### Gap between filled and empty levels, outward shift of the neighbours and maximum shift of a host atom for a set of point defects in crystals that contain nitrogen

Here we list gap between filled and empty levels, outward shift of the neighbours and maximum shift of a host atom for 6 point defects in crystals that contain nitrogen. The calculations used HSE06 and were run in the unnamed code.

```
crystal    crystal structure                                               defect  gap between filled and empty levels (eV)  mean outward shift of neighbours (Å)  max. shift of a host atom (Å)
BaCuN                   C2/c            N vacancy (site 2 of 2), cell of 35 atoms                                      0.00                                -0.033                            0.1
SiGe4SnN8                I-4  N vacancy (next to 2 Ge and 1 Si), cell of 27 atoms                                      0.72                                -0.006                            0.2
SrN6                    Fddd            N vacancy (2-fold site), cell of 55 atoms                                      1.36                                -0.587                            0.6
HC2N3                 Cmc2_1                          H vacancy, cell of 47 atoms                                      2.32                                 0.078                            0.1
ZnN6                      C2            N vacancy (site 8 of 8), cell of 41 atoms                                      2.45                                -0.432                            1.2
PdN2O6                     –                   N vacancy, sheet, cell of 35 atoms                                      3.06                                -0.372                            1.2
```

The table shows a trend. Where the gap between filled and empty levels is larger, the maximum shift of a host atom is mostly larger. The trend does not hold for the H vacancy in HC2N3 and the N vacancy in SiGe4SnN8. Gap between filled and empty levels: 2.32 eV for the H vacancy in HC2N3, 0.72 eV for the N vacancy in SiGe4SnN8. Maximum shift of a host atom: 0.1 Å for the H vacancy in HC2N3, 0.2 Å for the N vacancy in SiGe4SnN8. So the H vacancy in HC2N3 has the larger gap between filled and empty levels, but its maximum shift of a host atom is smaller. The gap between filled and empty levels is largest for the N vacancy in PdN2O6 and smallest for the N vacancy in BaCuN. The values are 3.06 eV and 0.00 eV.